### Calculated lattice parameter b, lattice parameter c, band gap and formation energy for crystals of space group Imm2 that contain selenium

Calculated values of the lattice parameter b, lattice parameter c, band gap and formation energy for 6 crystals of space group Imm2 that contain selenium are collected in the table. The calculations used rVV10 in the unnamed code.

```
crystal       b (Å)   c (Å)  band gap (eV)  formation energy (eV/atom)
NbMo3Te6Se2  27.977  6.1591           0.00                       -0.30
WMo3Te6Se2   28.185  6.1132           0.71                       -0.22
W2TeSe3      27.214  5.8919           0.89                       -0.32
WMo3Te4Se4   27.674  5.9997           0.70                       -0.34
WMo3Se8      26.272  5.8125           0.81                       -0.56
Mo3SnTe6Se2  30.264  6.0816           0.00                       -0.15
```

At the top of the range of formation energy is Mo3SnTe6Se2 with -0.15 eV/atom. At the bottom is WMo3Se8 with -0.56 eV/atom. In most cases, a crystal with a larger lattice parameter b also has a higher formation energy. Against this tendency, WMo3Te4Se4 has a larger lattice parameter b than W2TeSe3 (27.674 Å against 27.214 Å) and still a lower formation energy (-0.34 eV/atom against -0.32 eV/atom).